# Lattice parameter b, band gap, mean nearest-neighbour distance and lattice parameter c for a set of crystals of space group Pm that contain lead

The table below lists the calculated lattice parameter b, band gap, mean nearest-neighbour distance and lattice parameter c of 8 crystals of space group Pm that contain lead. All values were obtained with PBE in SIESTA 5.4.2.

<table>
<tr><th>crystal</th><th>b (Å)</th><th>band gap (eV)</th><th>mean nearest-neighbour distance (Å)</th><th>c (Å)</th></tr>
<tr><td>SrPbS2O6</td><td>5.3818</td><td>3.66</td><td>1.794</td><td>6.49</td></tr>
<tr><td>ZrTi2Pb3O9</td><td>4.0037</td><td>2.16</td><td>2.041</td><td>9.06</td></tr>
<tr><td>HfTi2Pb3O9</td><td>4.0113</td><td>2.16</td><td>2.044</td><td>9.03</td></tr>
<tr><td>BaZr2PbO6</td><td>5.9607</td><td>3.37</td><td>2.193</td><td>6.00</td></tr>
<tr><td>Si5Sn2Pb</td><td>4.2211</td><td>0.00</td><td>2.477</td><td>8.42</td></tr>
<tr><td>Zn3PbTeSe2S</td><td>4.1029</td><td>1.31</td><td>2.541</td><td>7.73</td></tr>
<tr><td>HgPb3SeS3</td><td>4.7385</td><td>0.52</td><td>2.774</td><td>8.89</td></tr>
<tr><td>Zn2SnPb</td><td>4.1712</td><td>0.00</td><td>2.788</td><td>5.69</td></tr>
</table>

- There is a general tendency for the mean nearest-neighbour distance to be smaller in crystals whose band gap is larger.
- An exception is found in BaZr2PbO6 and ZrTi2Pb3O9. The band gap is 3.37 eV for BaZr2PbO6 and 2.16 eV for ZrTi2Pb3O9, so BaZr2PbO6 has the larger band gap, while its mean nearest-neighbour distance, 2.193 Å, is larger than that of ZrTi2Pb3O9, 2.041 Å.
- Among the entries, 4 contain oxygen. Their mean band gap is 2.84 eV, compared with 0.46 eV for the rest.

Measured band gaps are usually larger than those calculated with PBE. Calculations of this kind do not show whether all of these crystals can be made, and some of them exist only on paper.